The following table lists 11 films with (11-20) faces together with their density of states near the Fermi level and mean nearest-neighbour distance, values that were obtained from PBEsol calculations carried out in VASP.

```
crystal           crystal structure                    film  DOS within 0.2 eV of the Fermi level (states/eV per atom)  mean nearest-neighbour distance (Å)
Ce2NiSi3(11-20)               P-6m2                   4.0 Å                                                        2.0                                 2.45
Mg2Zr5Hf3(11-20)                  –  8 Å, Mg at the surface                                                        1.2                                 3.03
Ni2SeS(11-20)                 P-6m2                   3.5 Å                                                        1.0                                 2.22
CuAu2Pd3(11-20)                   –  8 Å, Cu at the surface                                                        0.9                                 2.57
AlCo(11-20)                 WC type                   8.1 Å                                                        0.8                                 2.37
HfWC(11-20)                    P3m1                   7.7 Å                                                        0.7                                 2.10
VC(11-20)                   WC type                   8.4 Å                                                        0.6                                 2.00
VWCN(11-20)                     R3m                   7.5 Å                                                        0.6                                 1.95
TiVCN(11-20)                    R3m                   7.4 Å                                                        0.5                                 1.96
In3TeSeS(11-20)                P3m1                   8.3 Å                                                        0.4                                 2.74
CaSi2(11-20)              CdI2 type                  11.6 Å                                                        0.2                                 2.60
```

Within this set, Ce2NiSi3(11-20) has the highest density of states near the Fermi level, at 2.0 states/eV per atom, whereas CaSi2(11-20) has the lowest density of states near the Fermi level, at 0.2 states/eV per atom. In this table, the density of states near the Fermi level and the mean nearest-neighbour distance do not appear to be related in any clear way.